A comparison of change in volume per atom and distance to the site's neighbours among point defects in crystals that contain silicon

The change in volume per atom and distance to the site's neighbours shown below for 7 point defects in crystals that contain silicon were calculated with WC, with every run done in Quantum ESPRESSO 7.5.

```
crystal   crystal structure                                           defect  change in volume (%)  mean distance to neighbours (Å)
CoSi                  P2_13                                           25% Sb                  36.3                           3.0516
SiGe                  P-3m1                                         16.7% Pb                   5.6                           2.6117
Si3Ge4Sn               Amm2  25% Sb, +2.4% biaxial strain in the (001) plane                   3.9                           2.6775
MgSiO3                 Imm2                                           25% Al                   2.6                           1.8887
MoSi                  P2_13                                           25% Ga                   2.0                           2.8126
TiPtSi                I-4m2  25% Ta, −0.8% biaxial strain in the (001) plane                   1.1                           2.5557
SiO2               P4_12_12                                           25% Fe                   0.3                           1.7730
```

Crystals with a larger distance to the site's neighbours tend to have a larger change in volume per atom as well, though not without exceptions. The rule does not hold for every pair. Although MoSi with 25% Ga has the larger distance to the site's neighbours (2.8126 Å, compared with 2.6117 Å for SiGe with 16.7% Pb), its change in volume per atom of 2.0 % is smaller than the 5.6 % of SiGe with 16.7% Pb. SiO2 with 25% Fe and CoSi with 25% Sb mark the lower and upper limits of the change in volume per atom, with 0.3 % and 36.3 % respectively.